Results for crystals of four elements (band gaps)

What follows are calculated band gaps for 9 crystals of four elements. I did the calculations in VASP 6.6.1 at the PBEsol0 level. I should mention that the geometries were relaxed beforehand with PBE. Unlike the other columns, the mean atomic mass needs no calculation. The formula determines it.

```
crystal,structure,band gap (eV),mean atomic mass (u)
SrAl2Cu2O6,I4/mcm,1.3,33.15
GeSn4Te4S,R3m,0.9,108.99
Sr2HfSnO6,I4/m,6.2,56.84
AlGaAsP,R3m,2.4,50.65
La6LuYO12,R-3,6.0,64.47
BaSrHf2O6,I-42m,6.0,67.79
LuGaAg2O4,C2/m,3.1,65.55
BaSrTi2O6,P4/mmm,3.8,41.67
Hf2AsClO2,P2_1,2.5,83.23
```

I looked for a trend between band gap and mean atomic mass, but the values look scattered. I averaged the band gap separately: 4.9 eV for the 3 crystals that contain hafnium, and 2.9 eV for the rest. The spread in band gap is set by Sr2HfSnO6, at 6.2 eV, and GeSn4Te4S, at 0.9 eV.